Table of density of states near the Fermi level, outward shift of the neighbours and maximum shift of a host atom for point defects in crystals that contain silicon

PBE calculations in VASP 6.6.1 give the density of states near the Fermi level, outward shift of the neighbours and maximum shift of a host atom shown below for 14 point defects in crystals that contain silicon.

| crystal | crystal structure | defect | DOS within 0.4 eV of the Fermi level (states/eV per atom) | mean outward shift of neighbours (Å) | max. shift of a host atom (Å) |
|---|---|---|---|---|---|
| Si2GeC | R3m | C-on-Ge antisite, +0.5% biaxial strain in the (0001) plane, cell of 28 atoms | 0.172 | −0.32 | 0.32 |
| SrAl2Si2 | P-3m1 | Sr-on-Al antisite, cell of 45 atoms | 0.179 | 0.26 | 0.34 |
| Si2Ge3Sn | P3m1 | Ge vacancy (next to 4 Si), cell of 23 atoms | 0.234 | −0.62 | 2.07 |
| PdPtSi2 | Pmn2_1 | Si vacancy (site 2 of 2), cell of 31 atoms | 0.251 | 0.00 | 0.13 |
| CoNiSi4 | P4/mmm | Si-on-Ni antisite, cell of 24 atoms | 0.262 | 0.09 | 0.09 |
| Co3NiSi8 | Cmmm | Co vacancy (site 2 of 2), cell of 23 atoms | 0.281 | −0.04 | 0.06 |
| Pt2Si3 | P6_3/mmc | Si-on-Pt antisite, cell of 40 atoms | 0.291 | 0.05 | 0.36 |
| NiSi2 | fluorite | Si vacancy, cell of 23 atoms | 0.297 | 0.05 | 0.06 |
| HfTiSi4 | Amm2 | Si vacancy (site 3 of 4), cell of 29 atoms | 0.301 | −0.02 | 0.10 |
| TiTaSi4 | F222 | Ti vacancy, cell of 35 atoms | 0.315 | −0.03 | 0.14 |
| MoSi2C3 | P3m1 | Si-on-C antisite (next to 3 Mo and 1 Si), cell of 24 atoms | 0.340 | 0.34 | 0.36 |
| Ta5Si3 | I4/mcm | Ta vacancy (11-fold site), cell of 31 atoms | 0.357 | −0.04 | 0.23 |
| TiTaSi2 | Immm | Ta vacancy, +1% biaxial strain in the (010) plane, cell of 31 atoms | 0.564 | −0.01 | 0.12 |
| Ti3NbSi4 | Pmmm | Si-on-Ti antisite (site 2 of 3), cell of 32 atoms | 0.585 | 0.03 | 0.28 |

Sorting by the density of states near the Fermi level gives no clear trend in the maximum shift of a host atom.